## Calculated minimum direct gaps of crystals of space group P6_3/mmc

For 6 crystals of space group P6_3/mmc I computed minimum direct gaps at the B3LYP level in PySCF. The table gives the values. The crystal structures were relaxed beforehand with PBEsol. The column with the mean atomic mass comes from the formulas, not from the calculations.

```
crystal  minimum direct gap (eV)  mean atomic mass (u)
C                           6.91                  12.0
Cs2S                        3.95                  99.3
Cs2Se                       3.53                 114.9
Cs2Te                       3.16                 131.1
ScN                         2.68                  29.5
Ge                          0.86                  72.6
```

I find the largest minimum direct gap for C (6.91 eV) and the smallest for Ge (0.86 eV). The minimum direct gap and the mean atomic mass do not appear to be related in any clear way here. Down the group, the minimum direct gap drops from one member to the next: Cs2S 3.95 eV, Cs2Se 3.53 eV, Cs2Te 3.16 eV.